### Calculated mean nearest-neighbour distance and surface energy for films with (010) faces

I ran 18 films with (010) faces through UPET 0.3.1 at the PET-OMat-S level. The table gives their mean nearest-neighbour distance and surface energy.

```
crystal         crystal structure    film  mean nearest-neighbour distance (Å)  surface energy (J/m²)
Na5LiC6(010)                 Imm2  12.1 Å                               1.8867                  0.393
Ta3CN2(010)                  Ama2  13.6 Å                               2.0658                  2.999
Sc3InN4(010)                 C2/m   4.9 Å                               2.1810                  2.451
NiP(010)                     Pbca   6.9 Å                               2.2099                  0.796
NiPdSi2(010)               P2_1/m   3.4 Å                               2.2361                  1.337
WP2(010)                   Cmc2_1  22.3 Å                               2.2811                  1.245
CuAgS2(010)                P2_1/c   4.7 Å                               2.2891                  0.329
Zn2Cd3S5(010)                  Cm   4.0 Å                               2.3581                  0.279
Ga4SbAsP2(010)                 Cm   4.0 Å                               2.3795                  0.437
ZnCd2SeS2(010)               Imm2   4.1 Å                               2.4097                  0.258
Ga4SbAs2P(010)                 Cm   4.1 Å                               2.4135                  0.410
TaTlS3(010)                  Pnma   7.1 Å                               2.4135                  0.107
Fe4Ni(010)                   Fmmm   5.9 Å                               2.4432                  2.383
LaPt2SiGe(010)               Pmm2   6.5 Å                               2.5936                  0.968
TaWSi3Ge(010)                Amm2   6.9 Å                               2.6177                  1.823
TaAl2Pt(010)               Pmc2_1  17.0 Å                               2.6913                  2.110
Sr2LiGe3(010)                Pnnm  17.6 Å                               2.8142                  0.337
Pb6SeS5(010)                 C2/m  19.2 Å                               2.8749                  0.381
```

Of all these crystals, Ta3CN2(010) has the highest surface energy and TaTlS3(010) the lowest. The values are 2.999 J/m² and 0.107 J/m². I looked for a relation between mean nearest-neighbour distance and surface energy. In this table there isn't a clear one. I split the table. The 5 crystals that contain sulfur average 0.271 J/m² in surface energy. The remaining ones average 1.361 J/m².